Calculations with PBEsol in the unnamed code have now been completed for 8 crystals of space group I4/mmm, and the table presents the resulting maximum atomic spin moment, degree of spin polarisation near the Fermi level and elastic constant C12.

| crystal | max. spin moment of an atom (μB) | degree of spin polarisation (%) | C12 (GPa) |
|---|---|---|---|
| MnCo5Ni2 | 2.452 | 19.6 | 77.05 |
| Al3Fe4 | 2.108 | 20.3 | 95.86 |
| CsCr2P2 | 1.904 | 25.6 | 28.02 |
| VCd3 | 2.634 | 32.9 | 88.09 |
| ZrCr2N3 | 2.129 | 39.5 | 152.77 |
| Fe2PdPt5 | 3.264 | 41.8 | 147.09 |
| MnCo5Pd2 | 3.109 | 45.6 | 82.41 |
| Ba2Fe2H2Se2O | 3.249 | 54.8 | 59.99 |

Among all entries, the elastic constant C12 is highest for ZrCr2N3, with 152.77 GPa, and lowest for CsCr2P2, with 28.02 GPa. For these crystals, elastic constant C12 and maximum atomic spin moment appear to vary independently of each other.